We calculated the electron affinity, ionisation energy and band gap of 8 films with (10-10) faces with WC, using GPAW, and collected the results in this table. All geometries were relaxed with PBEsol first, and the values here were calculated on those.

<table>
<tr><th>crystal</th><th>crystal structure</th><th>film</th><th>electron affinity (eV)</th><th>ionisation energy (eV)</th><th>band gap (eV)</th></tr>
<tr><td>InSb(10-10)</td><td>wurtzite</td><td>8.0 Å</td><td>3.787</td><td>4.511</td><td>0.724</td></tr>
<tr><td>InAs(10-10)</td><td>wurtzite</td><td>14.9 Å</td><td>4.454</td><td>4.849</td><td>0.395</td></tr>
<tr><td>ScAuO2(10-10)</td><td>P6_3/mmc</td><td>8.4 Å</td><td>3.211</td><td>5.138</td><td>1.927</td></tr>
<tr><td>BP(10-10)</td><td>wurtzite</td><td>5.5 Å</td><td>4.341</td><td>5.294</td><td>0.953</td></tr>
<tr><td>CdTe(10-10)</td><td>wurtzite</td><td>4.0 Å</td><td>3.354</td><td>5.301</td><td>1.947</td></tr>
<tr><td>AlAs(10-10)</td><td>wurtzite</td><td>17.4 Å</td><td>3.870</td><td>5.340</td><td>1.470</td></tr>
<tr><td>ZnSe(10-10)</td><td>wurtzite</td><td>13.8 Å</td><td>4.064</td><td>5.676</td><td>1.612</td></tr>
<tr><td>SiO2(10-10)</td><td>P3_221</td><td>11.4 Å</td><td>4.774</td><td>7.408</td><td>2.635</td></tr>
</table>

The largest band gap in the table belongs to SiO2(10-10), at 2.635 eV, and the smallest band gap belongs to InAs(10-10), at 0.395 eV. On the whole, a higher ionisation energy goes along with a larger band gap in this table. AlAs(10-10) doesn't follow this tendency: its ionisation energy is higher than that of ScAuO2(10-10) (5.340 eV against 5.138 eV), yet its band gap is smaller (1.470 eV against 1.927 eV). Although the ionisation energy of BP(10-10) (5.294 eV) is close to that of CdTe(10-10) (5.301 eV), the band gap is quite different: 0.953 eV for BP(10-10) and 1.947 eV for CdTe(10-10).